Crystals of space group P4/mmm: lattice parameter a and minimum direct gap

The table lists the lattice parameter a and minimum direct gap of 12 crystals of space group P4/mmm, calculated with PBEsol+U in VASP.

```
crystal	a (Å)	minimum direct gap (eV)
WMoO6	3.7971	0.35
Ba3CdP2O	4.5177	0.41
Ba3ZnP2O	4.5073	0.45
Ba3MgP2O	4.4948	0.48
ScAlBi2O6	5.4592	1.20
Ba2TiSnO6	4.0825	2.27
TiSnPb2O6	4.0163	2.35
BaSrTi2O6	3.9759	2.52
Sr2ZrTiO6	5.6797	2.69
Sr2TiSnO6	4.0068	2.89
LuAl2BiO6	5.2299	3.04
Ca2TiSnO6	3.9614	3.06
```

Sorting by the lattice parameter a gives no recognizable order in the minimum direct gap.